The table lists the maximum atomic spin moments of 8 crystals of space group C2/m, calculated with LDA in SIESTA 5.4.2. Geometries come from a separate, earlier relaxation with PBEsol. The mean atomic mass is not a calculated result but follows directly from the chemical formula.

| crystal | mean atomic mass (u) | max. spin moment of an atom (μB) |
|---|---|---|
| TiVSn2S8 | 49 | 0.8 |
| LiVS2 | 31 | 0.9 |
| Sr2RuSnO6 | 49 | 1.3 |
| Co3Ni3Pt2 | 93 | 1.7 |
| MnRhSb6 | 111 | 2.0 |
| MnCoSb6 | 106 | 2.0 |
| VAu4 | 168 | 2.1 |
| VAg4 | 96 | 2.4 |

No crystal in the table exceeds VAg4 in maximum atomic spin moment, at 2.4 μB, and none falls below TiVSn2S8, at 0.8 μB. Ordered by maximum atomic spin moment, the crystals fall roughly into the same order of mean atomic mass. VAg4 is an exception: its maximum atomic spin moment is larger than that of MnRhSb6 (2.4 μB against 2.0 μB), yet its mean atomic mass is lower (96 u against 111 u).